**Band gaps computed for crystals that contain aluminium**

Calculations with rev-vdW-DF2 in Quantum ESPRESSO gave the band gaps of the 9 crystals that contain aluminium listed here. The column of mean atomic masses was obtained from the formulas, not from the calculations.

```
crystal     structure  band gap (eV)  mean atomic mass (u)
AlB2N3          P-6m2            0.0                 15.10
Al3B5N8            C2            3.0                 15.44
Al4B4AsN7        Pmm2            1.2                 20.26
Al3InB2N6        P3m1            1.0                 25.12
AlGa3B2N6        P3m1            0.0                 28.48
Al2PCl           P3m1            0.6                 30.10
AlBSbN           Pmm2            0.0                 43.39
Al2TeSe         P-3m1            1.0                 65.13
Al2InTlBr8        P-1            2.3                 84.37
```

Between the mean atomic mass and the band gap, the table revealed no consistent tendency.